Outward shift of the neighbours and maximum shift of a host atom for a set of point defects in crystals that contain arsenic

This table holds 8 point defects in crystals that contain arsenic. Each row gives the outward shift of the neighbours and maximum shift of a host atom, calculated with PBE in GPAW 26.7.0.

| crystal | crystal structure | defect | mean outward shift of neighbours (Å) | max. shift of a host atom (Å) |
|---|---|---|---|---|
| Ga2BiAs | C222 | Bi vacancy, −1.5% biaxial strain in the (110) plane, cell of 31 atoms | -0.53 | 0.8 |
| GaInAs2 | P3m1 | As vacancy (next to 4 In), cell of 31 atoms | -0.06 | 0.6 |
| Ga2BAs3 | Imm2 | As vacancy (next to 2 B and 2 Ga), cell of 29 atoms | 0.05 | 0.6 |
| AlIn2As3 | P3m1 | As vacancy (next to 4 In), cell of 23 atoms | -0.24 | 0.7 |
| In2AsP | R3m | P vacancy (site 2 of 2), cell of 31 atoms | -0.12 | 0.4 |
| AlGa2As3 | Cm | As-on-Al antisite (site 2 of 2), cell of 24 atoms | 0.11 | 0.2 |
| Ga5SbAs4 | Cm | As vacancy (site 4 of 4), cell of 29 atoms | -0.22 | 0.9 |
| Ga2InAs3 | P3m1 | In-on-As antisite (next to 3 Ga and 1 In), cell of 24 atoms | 0.13 | 0.1 |

As a rule, a larger maximum shift of a host atom comes with a smaller outward shift of the neighbours. The rule is a tendency, not a law. An exception is the As vacancy in Ga2BAs3 against the P vacancy in In2AsP. Its maximum shift of a host atom is larger (0.6 Å against 0.4 Å), yet its outward shift of the neighbours is larger (0.05 Å against -0.12 Å).